Crystals of space group Pm: bulk modulus, shear modulus and mean nearest-neighbour distance

We calculated the bulk modulus, shear modulus and mean nearest-neighbour distance for 11 crystals of space group Pm with PET-OMAD-S in UPET 0.3.1, and the results are listed below.

| crystal | bulk modulus (GPa) | shear modulus (GPa) | mean nearest-neighbour distance (Å) |
|---|---|---|---|
| AlGaIn6N8 | 141.2 | 56 | 2.059 |
| Ti4Ta2NbMoC8 | 263.6 | 159 | 2.167 |
| ScRh6Te2C2 | 139.6 | 30 | 2.171 |
| TaNbW2C2N2 | 337.0 | 219 | 2.194 |
| Cu6SbAsS8 | 79.3 | 27 | 2.264 |
| Zn7CdTeSe3S4 | 63.8 | 26 | 2.383 |
| BeCd2HgSe4 | 54.7 | 19 | 2.433 |
| Al8InBSb4As6 | 59.5 | 30 | 2.452 |
| Ga3InSb2As2 | 52.9 | 27 | 2.528 |
| Al4Ga5InSb10 | 47.4 | 26 | 2.659 |
| ZnCd2Te3 | 42.4 | 16 | 2.707 |

- As a general tendency, the mean nearest-neighbour distance is smaller where the bulk modulus is higher.
- TaNbW2C2N2 and AlGaIn6N8 go against this. With 337.0 GPa, TaNbW2C2N2 has the higher bulk modulus (for AlGaIn6N8 it is 141.2 GPa), but the mean nearest-neighbour distance of TaNbW2C2N2, 2.194 Å, is larger than that of AlGaIn6N8, 2.059 Å.
- The mean nearest-neighbour distance runs from 2.059 Å for AlGaIn6N8 up to 2.707 Å for ZnCd2Te3.